The table lists 8 elemental crystals with their elastic constant C44, bulk modulus and mean nearest-neighbour distance. We calculate all values with r2SCAN+D3(BJ) in VASP.

| crystal | structure | C44 (GPa) | bulk modulus (GPa) | mean nearest-neighbour distance (Å) |
|---|---|---|---|---|
| Be | hcp | 180 | 129.5 | 2.195 |
| Al | hcp | 23 | 93.0 | 2.804 |
| Au | fcc | 32 | 167.4 | 2.901 |
| K | bcc | 3 | 3.6 | 4.584 |
| As | R-3m | 43 | 44.5 | 2.515 |
| Ag | fcc | 52 | 114.8 | 2.880 |
| Al | fcc | 54 | 97.5 | 2.804 |
| Se | P3_221 | 22 | 19.3 | 2.384 |

As a rule, a higher bulk modulus comes with a higher elastic constant C44. The rule is a tendency, not a law. Al (fcc) has a bulk modulus of 97.5 GPa and an elastic constant C44 of 54 GPa. Au has a higher bulk modulus, 167.4 GPa. Its elastic constant C44, 32 GPa, is nonetheless lower. This pair goes against the trend.